Comparing point defects in crystals that contain manganese by maximum atomic spin moment and change in volume per atom

Below you will find 15 point defects in crystals that contain manganese. Their maximum atomic spin moment and change in volume per atom were calculated with PBEsol, and the unnamed code was the program used.

\begin{tabular}{lrrrr}
\hline
crystal & crystal structure & defect & max. spin moment of an atom (μB) & change in volume (\%) \\
\hline
Mn3Sn & P6\_3/mmc & Ga-doped, cell of 24 atoms & 1.65 & -1.95 \\
MnCo2Sn & Heusler & Ga-doped, cell of 32 atoms & 3.19 & -1.59 \\
MnAl & P4/mmm & Co-doped, cell of 32 atoms & 2.33 & -0.81 \\
MnGa4 & Im-3m & Cu-doped, cell of 30 atoms & 0.85 & -0.70 \\
Mn3Cd2Te5 & R3m & Cr-doped, cell of 30 atoms & 4.30 & -0.59 \\
EuMnCoAs2 & I-4m2 & 25\% Ge & 6.64 & -0.41 \\
Mn2Ge & P6\_3/mmc & Ga-doped, cell of 36 atoms & 2.28 & 0.25 \\
MnNiP & P-62m & 16.7\% Cu & 2.06 & 0.45 \\
MnF2 & P4\_2/mnm & Ga-doped, cell of 24 atoms & 4.11 & 0.82 \\
Ba2MnFeO6 & P4/mmm & 4.17\% F & 2.78 & 1.08 \\
MnNi & CsCl type & Ag-doped, cell of 32 atoms & 3.34 & 1.90 \\
MnInO3 & P6\_3/mmc & 12.5\% Sn & 3.29 & 3.18 \\
Mn2IrGe & F-43m & 25\% Sb & 3.05 & 3.25 \\
MnZnO3 & R32 & Pr-doped, cell of 40 atoms & 2.26 & 3.78 \\
Mn2CrTe3 & C2/m & In-doped, cell of 24 atoms & 3.86 & 5.05 \\
\hline
\end{tabular}

- The largest change in volume per atom belongs to In-doped Mn2CrTe3, at 5.05 %. At the other end sits Ga-doped Mn3Sn, whose change in volume per atom of -1.95 % is the smallest in the table.
- In this set of crystals, the maximum atomic spin moment does not tell us much about the change in volume per atom. The two show no clear connection.
- If we average separately, the 3 crystals that contain oxygen reach a mean change in volume per atom of 2.68 %, and the rest reach 0.47 %.